## Calculated surface energy and mean nearest-neighbour distance of films that contain sulfur

The table below collects the calculated surface energy and mean nearest-neighbour distance of 11 films that contain sulfur, obtained with MACE-MPA-0 in MACE 0.3.16.

| crystal | crystal structure | film | surface energy (J/m²) | mean nearest-neighbour distance (Å) |
|---|---|---|---|---|
| Ag2SO4(001) | Fddd | 15.3 Å | 0.28 | 1.73 |
| ZnS2(001) | Pa-3 | 12.0 Å | 0.20 | 2.22 |
| Zr2TeSO2(100) | P2_1 | 17.4 Å | 0.64 | 2.28 |
| Zn4SeS3(010) | Cm | 9.8 Å | 0.39 | 2.33 |
| ZnCdSeS(11-20) | R3m | 4.1 Å | 0.18 | 2.38 |
| Mg2SeS(11-20) | R3m | 6.2 Å | 0.51 | 2.45 |
| Cd5Se2S3(11-20) | R3m | 4.3 Å | 0.22 | 2.52 |
| CdS(10-10) | wurtzite | 14.6 Å | 0.30 | 2.53 |
| CdBiS2Br(110) | C2/m | 7.8 Å | 0.22 | 2.60 |
| Na2S(111) | antifluorite | 15.1 Å | 0.31 | 2.83 |
| Pb6SeS5(100) | C2/m | 6.4 Å | 0.48 | 2.93 |

With 2.93 Å, Pb6SeS5(100) has the largest mean nearest-neighbour distance in the table, and Ag2SO4(001) has the smallest, at 1.73 Å. Judging from this table, the mean nearest-neighbour distance says little about the surface energy.